### Calculated outward shift of the neighbours, gap between filled and empty levels and maximum shift of a host atom for point defects in crystals that contain tungsten

For 8 point defects in crystals that contain tungsten, the outward shift of the neighbours, gap between filled and empty levels and maximum shift of a host atom were calculated with GFN1-xTB, using tblite 0.8.0. The results are given in the following table.

| crystal | crystal structure | defect | mean outward shift of neighbours (Å) | gap between filled and empty levels (eV) | max. shift of a host atom (Å) |
|---|---|---|---|---|---|
| W3TeS5 | – | W vacancy (next to 5 S and 1 Te), sheet, cell of 26 atoms | -0.1 | 0.25 | 0.6 |
| WMo3Se8 | P-6m2 | Se vacancy (site 3 of 4), cell of 35 atoms | -0.2 | 0.43 | 0.3 |
| WSeS | Pm | Se vacancy (site 4 of 4), cell of 23 atoms | -0.1 | 0.29 | 0.1 |
| W3MoSe4S4 | P3m1 | S-on-Se antisite (site 3 of 4), cell of 36 atoms | 0.0 | 1.35 | 0.0 |
| W2Mo2SeS7 | Pm | W-on-Mo antisite (next to 5 S and 1 Se), cell of 24 atoms | 0.0 | 1.26 | 0.0 |
| W2MoSe2S4 | P3m1 | Mo-on-W antisite (site 1 of 2), cell of 36 atoms | 0.0 | 1.12 | 0.0 |
| W4Se5S3 | Cm | S-on-W antisite (site 4 of 4), cell of 24 atoms | 0.0 | 0.07 | 0.1 |
| W4Se3S5 | Cm | W vacancy (site 1 of 4), cell of 23 atoms | 0.0 | 0.00 | 0.5 |

Of all entries, the S-on-Se antisite in W3MoSe4S4 has the largest gap between filled and empty levels (1.35 eV) and the W vacancy in W4Se3S5 the smallest (0.00 eV). The data indicate that a smaller gap between filled and empty levels is usually found alongside a larger maximum shift of a host atom. One departure from this concerns the Se vacancy in WMo3Se8 and the S-on-W antisite in W4Se5S3. Although the maximum shift of a host atom of the Se vacancy in WMo3Se8 is larger, at 0.3 Å against 0.1 Å, its gap between filled and empty levels is larger, at 0.43 eV against 0.07 eV. A mean gap between filled and empty levels of 1.04 eV is found for the 4 crystals that contain molybdenum, and one of 0.15 eV for the others.